Here we have 15 crystals that contain indium. Their density of states near the Fermi level and Fermi velocity were computed with r2SCAN, using the unnamed code. The crystal structures had been relaxed beforehand, using PBEsol. The mean atomic mass column is not a result of the calculations but follows from the formula.

| crystal | DOS within 0.2 eV of the Fermi level (states/eV per atom) | mean atomic mass (u) | mean Fermi velocity (×10⁵ m/s) |
|---|---|---|---|
| In2CoCu (P4/mmm) | 0.3 | 88 | 6.473 |
| In3Ni (Cu3Au type) | 0.5 | 101 | 9.054 |
| In3Ni (Immm) | 0.4 | 101 | 9.046 |
| InCuO2 (R3m) | 0.4 | 53 | 1.855 |
| InSn (CsCl type) | 0.5 | 117 | 13.987 |
| Ti2InCu (I4/mmm) | 1.2 | 69 | 3.588 |
| InGe (CsCl type) | 0.5 | 94 | 12.919 |
| InAuPd (half-Heusler) | 0.4 | 139 | 10.179 |
| InPd (CsCl type) | 0.3 | 111 | 11.361 |
| LiIn2Ru (Heusler) | 0.5 | 84 | 6.762 |
| InCo2Cu (Cm) | 0.6 | 74 | 3.805 |
| GaInAsN (Pmm2) | 0.2 | 68 | 4.909 |
| InCuAu (half-Heusler) | 0.4 | 125 | 11.423 |
| In2CuRh (P4/mmm) | 0.4 | 99 | 6.053 |
| InAgAu (half-Heusler) | 0.4 | 140 | 11.682 |

If you compare crystals two at a time, the one with the higher mean atomic mass mostly also has the higher Fermi velocity. The tendency does not hold for InAuPd compared with InGe. Although the mean atomic mass of InAuPd is higher, at 139 u against 94 u, its Fermi velocity of 10.179 ×10⁵ m/s is lower than the 12.919 ×10⁵ m/s of InGe. LiIn2Ru and In2CuRh form one more exception. Although In2CuRh has the higher mean atomic mass (99 u, compared with 84 u for LiIn2Ru), the Fermi velocity of In2CuRh is lower, at 6.053 ×10⁵ m/s against 6.762 ×10⁵ m/s. Averaged over the 6 crystals that contain copper, the Fermi velocity is 5.533 ×10⁵ m/s, compared with 9.989 ×10⁵ m/s for the rest. The highest Fermi velocity in the table belongs to InSn (13.987 ×10⁵ m/s), the lowest to InCuO2 (1.855 ×10⁵ m/s).